For 9 crystals of space group R3m I calculated the volume per atom, maximum zone-centre phonon frequency without LO shift, formation energy and density with optB88-vdW in SIESTA 5.4.2. The results are in the table that follows.

```
crystal,volume per atom (Å³),"max. phonon at Γ, no LO shift (cm⁻¹)",formation energy (eV/atom),density (g/cm³)
ScBiTeSe2,28.5,237.82,-1.05,6.3
Al2SeS,24.1,470.45,-1.04,2.8
ScSbTeSe2,27.6,244.94,-1.01,5.4
ZnCdSeS,24.9,271.01,-0.72,4.8
ZnHgSeS,24.5,285.35,-0.58,6.4
Cd2AsCl,29.0,205.17,-0.46,4.8
Cd2AsBr,30.8,207.24,-0.43,5.1
Cd2AsI,33.1,209.87,-0.38,5.4
SiSnC2,13.7,782.45,0.40,5.2
```

No crystal in the table exceeds SiSnC2 in formation energy (0.40 eV/atom), and none falls below ScBiTeSe2 (-1.05 eV/atom). Comparing volume per atom with formation energy across these crystals gives no recognisable trend. The series Cd2AsCl -0.46 eV/atom, Cd2AsBr -0.43 eV/atom, Cd2AsI -0.38 eV/atom changes one element down a group of the periodic table, and each step raises the formation energy.